The table below lists the distance to the site's neighbours and change in volume per atom of 10 point defects in crystals that contain antimony, which we calculate with PET-OMat-S in UPET 0.3.1.

| crystal | crystal structure | defect | mean distance to neighbours (Å) | change in volume (%) |
|---|---|---|---|---|
| Al8SbAs7 | C2 | Ga-doped, cell of 32 atoms | 2.5303 | 0.0 |
| BaSb2O6 | P-31m | Si-doped, cell of 27 atoms | 1.8317 | -3.7 |
| GaAlSb2 | R3m | Pb-doped, cell of 28 atoms | 2.9529 | 2.7 |
| Cr3NiSb4 | P-3m1 | 25% As | 2.6354 | -4.7 |
| Ga3InSb2As2 | R3m | 12.5% N | 2.1988 | -3.3 |
| GaSb | I-4m2 | 6.25% Sn | 3.0968 | 1.4 |
| MnCoSb4 | P2/m | Fe-doped, cell of 24 atoms | 2.5668 | 0.0 |
| Ga2SbAs | P3m1 | 11.1% S | 2.5804 | 0.3 |
| LuNiSb | half-Heusler | Sc-doped, cell of 24 atoms | 2.6676 | -0.8 |
| Ga4Sb3P | P-43m | 16.7% Te | 2.7849 | 1.7 |

The table shows a general tendency for the change in volume per atom to increase along with the distance to the site's neighbours, although not in every case. Compared with Ga-doped Al8SbAs7, Cr3NiSb4 with 25% As has a larger distance to the site's neighbours, 2.6354 Å against 2.5303 Å, but a change in volume per atom that is smaller, -4.7 % against 0.0 %. Another exception appears with Sc-doped LuNiSb and Ga2SbAs with 11.1% S. The distance to the site's neighbours of Sc-doped LuNiSb is larger, 2.6676 Å compared with 2.5804 Å for Ga2SbAs with 11.1% S, but its change in volume per atom (-0.8 %) is smaller than that of Ga2SbAs with 11.1% S (0.3 %).